Lithium interstitials compared by defect formation energy, maximum shift of a host atom and maximum atomic spin moment

Below are the defect formation energy, maximum shift of a host atom and maximum atomic spin moment of 18 lithium interstitials. Each value comes from a PBEsol calculation carried out in the unnamed code.

\begin{tabular}{lrrrrr}
\hline
crystal & crystal structure & defect & defect formation energy (eV) & max. shift of a host atom (Å) & max. spin moment of an atom (μB) \\
\hline
Mg6ZnCrO8 & P4/mmm & Li interstitial, cell of 33 atoms & 3.95 & 0.466 & 2.88 \\
MnZnAl4Te8 & C2 & Li interstitial, cell of 29 atoms & -0.70 & 0.269 & 3.85 \\
CoF2 & P4\_2/mnm & Li interstitial, −1.6\% biaxial strain in the (001) plane, cell of 25 atoms & -1.38 & 0.151 & 2.45 \\
Lu2NbVO8 & I-4 & Li interstitial, cell of 25 atoms & -0.34 & 0.170 & 0.37 \\
LiLa2FeO6 & R-3 & Li interstitial, cell of 41 atoms & -0.29 & 0.456 & 2.11 \\
VO2 & P4\_2/mnm & Li interstitial, cell of 25 atoms & -1.63 & 0.166 & 0.92 \\
In2CuO4 & spinel & Li interstitial, cell of 29 atoms & -2.56 & 0.554 & 0.53 \\
Ti2SnO6 & C2 & Li interstitial, cell of 37 atoms & -1.47 & 0.524 & 0.10 \\
Y2Ti2O7 & Fd-3m & Li interstitial, cell of 45 atoms & 0.21 & 0.244 & 0.15 \\
NaMnP & P4/nmm & Li interstitial, cell of 25 atoms & 1.11 & 1.602 & 1.37 \\
Cr2FeO4 & spinel & Li interstitial, cell of 29 atoms & -0.18 & 0.912 & 2.93 \\
Na2AlNiF7 & Imma & Li interstitial, cell of 45 atoms & -0.69 & 0.494 & 1.51 \\
Ti2AlCuO6 & R3 & Li interstitial, cell of 41 atoms & 0.06 & 0.384 & 0.16 \\
La5YO9 & Cm & Li interstitial, cell of 31 atoms & 1.84 & 0.236 & 0.04 \\
Fe2O3 & R-3c & Li interstitial, cell of 41 atoms & -1.05 & 0.161 & 0.82 \\
Li2CrO4 & Cmcm & Li interstitial, cell of 29 atoms & -1.34 & 1.153 & 0.30 \\
FeAl2O4 & spinel & Li interstitial, cell of 29 atoms & 1.04 & 1.220 & 3.01 \\
CaCO3 & R-3c & Li interstitial, cell of 41 atoms & 1.08 & 0.337 & 0.19 \\
\hline
\end{tabular}

Knowing the maximum shift of a host atom of one of these crystals tells us little about its maximum atomic spin moment. The maximum atomic spin moment ranges from 0.04 μB for the Li interstitial in La5YO9 up to 3.85 μB for the Li interstitial in MnZnAl4Te8. A mean maximum atomic spin moment of 0.14 μB belongs to the 3 crystals that contain titanium, and one of 1.55 μB to all the others. We treat the defects as neutral, and their energies are taken relative to the pure elements with which atoms are exchanged.